The following table holds calculated density of states near the Fermi level and defect formation energy for 8 point defects in crystals that contain palladium. The calculations used PBEsol and were run in VASP.

```
crystal   crystal structure                                             defect  DOS within 0.4 eV of the Fermi level (states/eV per atom)  defect formation energy (eV)
NiPdSi4                R-3m                Pd-on-Ni antisite, cell of 24 atoms                                                        0.3                           0.5
SrPd2Ge2             I4/mmm                   H interstitial, cell of 26 atoms                                                        0.5                           0.3
PdPtGe2              Pmn2_1                       Pd vacancy, cell of 31 atoms                                                        0.3                           1.4
LiPd2Sn             Heusler                       Pd vacancy, cell of 31 atoms                                                        0.4                           0.9
PdSbSe                P2_13                   N interstitial, cell of 25 atoms                                                        0.4                           2.8
PdPtSi                 Amm2  Pd-on-Pt antisite (4-fold site), cell of 36 atoms                                                        0.2                           0.0
Cu2AgPd              P4/mmm                       Pd vacancy, cell of 31 atoms                                                        0.3                           1.8
PdBi              NiAs type                Pd-on-Bi antisite, cell of 32 atoms                                                        0.5                           0.8
```

No crystal here exceeds the N interstitial in PdSbSe in defect formation energy, and none falls below the Pd-on-Pt antisite in PdPtSi. No tendency connects the defect formation energy with the density of states near the Fermi level among these crystals. The defects are neutral, and their energies refer to atoms exchanged with the pure elements.